Films that contain tin: surface energy and mean nearest-neighbour distance

Listed below are 11 films that contain tin with their surface energy and mean nearest-neighbour distance, each worked out in VASP with PBEsol.

| crystal | crystal structure | film | surface energy (J/m²) | mean nearest-neighbour distance (Å) |
|---|---|---|---|---|
| Cu2AgSn(100) | Pmn2_1 | 4.4 Å | 0.9 | 2.62 |
| SnSeS(110) | Imma | 10.6 Å | 0.3 | 2.57 |
| ZrNiSn(110) | half-Heusler | 4.3 Å | 1.9 | 2.46 |
| FeSn2(101) | I4/mcm | 6.1 Å | 1.0 | 2.58 |
| Ag2PdSn(11-20) | P3m1 | 4.6 Å | 0.9 | 2.69 |
| In5Sn(010) | C2/m | 5.1 Å | 0.5 | 3.02 |
| SnAs(001) | rock salt | 17.2 Å | 0.5 | 2.80 |
| AgAuSn(100) | I4mm | 7.3 Å | 0.8 | 2.79 |
| GeSnO4(100) | Cmmm | 6.5 Å | 1.0 | 1.89 |
| Sn2Pb3Te3Se2(010) | Imm2 | 9.4 Å | 0.2 | 2.99 |
| Si3Sn2C(010) | Imm2 | 11.8 Å | 1.1 | 2.23 |

Of all the crystals in the table, In5Sn(010) has the largest mean nearest-neighbour distance at 3.02 Å, while GeSnO4(100) has the smallest mean nearest-neighbour distance at 1.89 Å. If you sort the crystals by surface energy, the mean nearest-neighbour distance generally falls as you go, if not at every single step. Ag2PdSn(11-20) goes against this: its surface energy is higher than that of SnSeS(110) (0.9 J/m² against 0.3 J/m²), yet its mean nearest-neighbour distance is larger (2.69 Å against 2.57 Å).